Calculations with PET-MAD-S 1.6 in UPET give the elastic constant C13, Debye temperature and mean nearest-neighbour distance of 15 crystals of four elements, collected in the table.

| crystal | structure | C13 (GPa) | elastic Debye temperature (K) | mean nearest-neighbour distance (Å) |
|---|---|---|---|---|
| Zn2HgTe2S | P3m1 | 31.8 | 200.24 | 2.576 |
| RbNaMg2F6 | P4/mmm | 41.3 | 512.25 | 2.132 |
| AlGa2As2P | P3m1 | 32.3 | 367.63 | 2.413 |
| Sc3Al3Ga2N8 | P3m1 | 118.0 | 617.94 | 1.948 |
| ScAl2In3N6 | P31m | 102.9 | 508.84 | 1.987 |
| Zn3Hg3Te4Se2 | P3m1 | 30.8 | 173.10 | 2.641 |
| La2InAu2Ge | P3m1 | 58.5 | 183.05 | 2.872 |
| Ti3Al2WC2 | P3m1 | 87.2 | 597.15 | 2.281 |
| LaLuV2O8 | I-4m2 | 72.2 | 374.63 | 1.818 |
| MoGePbO6 | P312 | 58.1 | 350.01 | 1.974 |
| Cd5Te2Se2S | R3m | 30.2 | 178.89 | 2.672 |
| CdSnPbSe3 | P3m1 | 41.7 | 193.03 | 2.948 |
| Y3GaCdS7 | P6_3 | 39.3 | 332.18 | 2.512 |
| TaWSi2Ge2 | P4mm | 84.2 | 490.08 | 2.664 |
| RbSr2AsI2 | P-6m2 | 13.9 | 150.33 | 3.355 |

The highest Debye temperature belongs to Sc3Al3Ga2N8 (617.94 K), the lowest to RbSr2AsI2 (150.33 K). Crystals with a higher elastic constant C13 tend to have a higher Debye temperature as well. Compared with AlGa2As2P, La2InAu2Ge has a higher elastic constant C13, 58.5 GPa against 32.3 GPa, and nevertheless a lower Debye temperature, 183.05 K against 367.63 K. Crystals that contain aluminium, 4 in number, average 522.89 K in Debye temperature, while the rest average 285.25 K. With similar elastic constants C13 of 41.3 GPa and 41.7 GPa, RbNaMg2F6 and CdSnPbSe3 still differ markedly in Debye temperature: 512.25 K against 193.03 K.